### Calculated minimum direct gaps for crystals of space group I4/mmm

The table below lists the minimum direct gaps of 11 crystals of space group I4/mmm, calculated with PBEsol in GPAW. Structural relaxation was done separately with r2SCAN, and the relaxed structures were used as input. No calculation is needed for the mean atomic mass, which is fixed by the formula of each crystal.

```
crystal        mean atomic mass (u)  minimum direct gap (eV)
MgC2                          16.11                    3.602
CaC2                          21.37                    2.327
Li3ICl2                       36.44                    4.860
K2Na2I2O                      56.28                    1.327
BaO2                          56.44                    1.995
BaSr2Hf4PbO12                 71.29                    3.742
Ba2SrHf4PbO12                 73.77                    3.717
Bi2SeO2                      105.79                    1.324
CsAuBr3                      113.92                    0.632
CsAuI3                       142.12                    0.716
Pb3Te2S                      151.48                    0.257
```

A higher mean atomic mass mostly goes together with a smaller minimum direct gap in this table. An exception is found for BaSr2Hf4PbO12 and CaC2: BaSr2Hf4PbO12 has the higher mean atomic mass of the two (71.29 u against 21.37 u), yet its minimum direct gap is larger (3.742 eV against 2.327 eV).

Likewise, for Ba2SrHf4PbO12 and K2Na2I2O the mean atomic mass is higher for Ba2SrHf4PbO12 (73.77 u against 56.28 u), while the minimum direct gap of Ba2SrHf4PbO12 is larger (3.717 eV against 1.327 eV). The smallest minimum direct gap is obtained for Pb3Te2S (0.257 eV) and the largest minimum direct gap for Li3ICl2 (4.860 eV).